**Films with (100) faces: work function and net spin moment per atom**

Using GPAW 26.7.0 at the PBEsol level, we calculated the work function and net spin moment per atom of 12 films with (100) faces. The values are listed below.

```json
[
  {"crystal": "Mn2Cu3(100)", "crystal structure": "C2/m", "film": "3.7 Å", "work function (eV)": 4.2, "net moment per atom (μB)": 1.71},
  {"crystal": "FeNi2Pd2Pt(100)", "crystal structure": "C2", "film": "6.5 Å", "work function (eV)": 5.3, "net moment per atom (μB)": 0.92},
  {"crystal": "CoCu(100)", "crystal structure": "P4/nmm", "film": "5.4 Å", "work function (eV)": 4.8, "net moment per atom (μB)": 0.86},
  {"crystal": "CoNiCu(100)", "crystal structure": "C2/m", "film": "6.1 Å", "work function (eV)": 5.3, "net moment per atom (μB)": 0.75},
  {"crystal": "LiMnAs(100)", "crystal structure": "P4/nmm", "film": "9.6 Å", "work function (eV)": 3.4, "net moment per atom (μB)": 0.73},
  {"crystal": "Ni2Pd(100)", "crystal structure": "Immm", "film": "3.9 Å", "work function (eV)": 4.7, "net moment per atom (μB)": 0.64},
  {"crystal": "NiPd(100)", "crystal structure": "C2/m", "film": "8.5 Å", "work function (eV)": 5.2, "net moment per atom (μB)": 0.55},
  {"crystal": "YMnSi(100)", "crystal structure": "P4/nmm", "film": "5.8 Å", "work function (eV)": 3.4, "net moment per atom (μB)": 0.53},
  {"crystal": "Cr2AlB2(100)", "crystal structure": "Cmmm", "film": "4.4 Å", "work function (eV)": 4.3, "net moment per atom (μB)": 0.45},
  {"crystal": "CrSnO4(100)", "crystal structure": "Cmmm", "film": "9.8 Å", "work function (eV)": 7.1, "net moment per atom (μB)": 0.33},
  {"crystal": "TiVO4(100)", "crystal structure": "P-42_1m", "film": "4.6 Å", "work function (eV)": 5.2, "net moment per atom (μB)": 0.17},
  {"crystal": "V2AlGa4(100)", "crystal structure": "–", "film": "9 Å, Al at the surface", "work function (eV)": 4.2, "net moment per atom (μB)": 0.14}
]
```

In this table there is no clear relation between the work function and the net spin moment per atom.